Crystals of space group I-4m2 that contain iodine: density and mean nearest-neighbour distance

For 8 crystals of space group I-4m2 that contain iodine, the table gives the density and mean nearest-neighbour distance as PBE calculations in VASP 6.6.1 yield them. The mean atomic mass in the table follows from the formula and not from the calculations.

| crystal | density (g/cm³) | mean nearest-neighbour distance (Å) | mean atomic mass (u) |
|---|---|---|---|
| CsRb2KI2Br2 | 3.18 | 3.563 | 94.6 |
| CsRbHgPdI6 | 4.84 | 2.999 | 128.7 |
| MgScTe2I | 4.22 | 2.863 | 90.3 |
| MgScSe2I | 3.89 | 2.685 | 70.8 |
| ScCu2IN2 | 6.15 | 2.190 | 54.5 |
| AlCu2IN2 | 6.17 | 2.159 | 51.5 |
| Cs2INO8 | 3.41 | 1.860 | 44.6 |
| CsKINO8 | 3.12 | 1.818 | 36.7 |

Across the table, the mean atomic mass and the density appear unrelated. Averaged over the 4 crystals that contain caesium, the density comes to 3.64 g/cm³, compared with 5.11 g/cm³ for the rest. At the top of the range in density stands AlCu2IN2 with 6.17 g/cm³. At the bottom stands CsKINO8 with 3.12 g/cm³.